**Shear modulus, Poisson's ratio and mean nearest-neighbour distance for crystals that contain sulfur**

We calculated the shear modulus, Poisson's ratio and mean nearest-neighbour distance of 7 crystals that contain sulfur with rev-vdW-DF2, using CP2K. The values are collected below.

| crystal | structure | shear modulus (GPa) | Poisson's ratio | mean nearest-neighbour distance (Å) |
|---|---|---|---|---|
| Se3S | Im-3m | 18 | 0.388 | 2.78 |
| HfSnTe2S2 | Imma | 17 | 0.277 | 2.68 |
| HfSnS4 | P3m1 | 22 | 0.249 | 2.58 |
| Hf3SeS5 | P31m | 29 | 0.218 | 2.54 |
| HfNbS4 | P2/m | 33 | 0.212 | 2.50 |
| PtSnS4 | P2/m | 29 | 0.233 | 2.45 |
| WMo3S8 | Cmcm | 43 | 0.224 | 2.41 |

Across the table the mean nearest-neighbour distance ranges from 2.41 Å for WMo3S8 to 2.78 Å for Se3S. Sorting by mean nearest-neighbour distance roughly reverses the order by shear modulus: a larger mean nearest-neighbour distance mostly goes with a lower shear modulus. An exception appears with Se3S, whose mean nearest-neighbour distance of 2.78 Å exceeds that of HfSnTe2S2 (2.68 Å). Its shear modulus, 18 GPa, is nevertheless higher than that of HfSnTe2S2, 17 GPa.